For 9 crystals that contain vanadium, maximum atomic spin moments were calculated with HSEsol in VASP and are tabulated below. All crystal structures had been relaxed with r2SCAN prior to these calculations. The mean atomic mass requires no calculation beyond the formula.

```
crystal,mean atomic mass (u),max. spin moment of an atom (μB)
VCuBr2F (P2/m),58.66,2.676
VWO4 (Pnc2),49.80,1.958
HfVO4 (P-42_1m),48.90,0.995
VInO3 (R3c),42.75,1.867
VCuCl2F (P2/m),40.88,2.669
Nb3VO8 (Cmmm),38.14,2.320
NbVO4 (Cmmm),34.64,1.843
TiV3O8 (Pm),27.39,1.051
NaVMnF6 (P4_2nm),26.98,4.635
```

Sorting by maximum atomic spin moment reveals no consistent pattern in the mean atomic mass. NaVMnF6 has the largest maximum atomic spin moment (4.635 μB), HfVO4 the smallest (0.995 μB). Despite similar maximum atomic spin moments, 2.676 μB and 2.669 μB, the mean atomic mass of VCuBr2F (58.66 u) differs clearly from that of VCuCl2F (40.88 u). A mean maximum atomic spin moment of 1.672 μB holds for the 6 crystals that contain oxygen, compared with 3.327 μB for the others.